Formation energy and lattice parameter b of crystals of space group Pm that contain selenium

The following table gives the formation energy and lattice parameter b of 13 crystals of space group Pm that contain selenium. The values are results of r2SCAN calculations carried out in GPAW 26.7.0. Only the mean atomic mass is not a computed value. It is given by the formula of each crystal.

```
crystal	formation energy (eV/atom)	b (Å)	mean atomic mass (u)
Pb2TeSe	-0.57	4.49	155
Cd8Te5Se3	-0.62	4.52	111
ZnCd2HgSe4	-0.64	4.25	101
ZnSnTeSe	-0.39	4.22	98
TaNbSe5	-0.50	4.99	96
Cd4TeSeS2	-0.72	4.32	90
ZnCd3Se4	-0.77	4.23	90
Ge6Sn2TeSe7	-0.21	4.02	85
Nb2Mo2Se5S	-0.82	3.38	80
Cd4SeS3	-0.80	4.20	78
Nb2Mo2Se3S3	-0.93	3.35	71
Nb2Mo2SeS5	-1.03	3.30	62
Zn4SeS3	-0.96	3.85	55
```

Sorting the table by lattice parameter b shows the mean atomic mass increasing for the most part. Cd4TeSeS2 and ZnSnTeSe do not fit the pattern. With 4.32 Å, Cd4TeSeS2 has a larger lattice parameter b than ZnSnTeSe with 4.22 Å, yet the mean atomic mass of Cd4TeSeS2 (90 u) is lower than that of ZnSnTeSe (98 u). TaNbSe5 and Pb2TeSe likewise depart from the tendency. With 4.99 Å against 4.49 Å, TaNbSe5 has the larger lattice parameter b, but its mean atomic mass (96 u) is lower than that of Pb2TeSe (155 u). Of the crystals in the table, TaNbSe5 has the largest lattice parameter b, at 4.99 Å, and Nb2Mo2SeS5 the smallest, at 3.30 Å.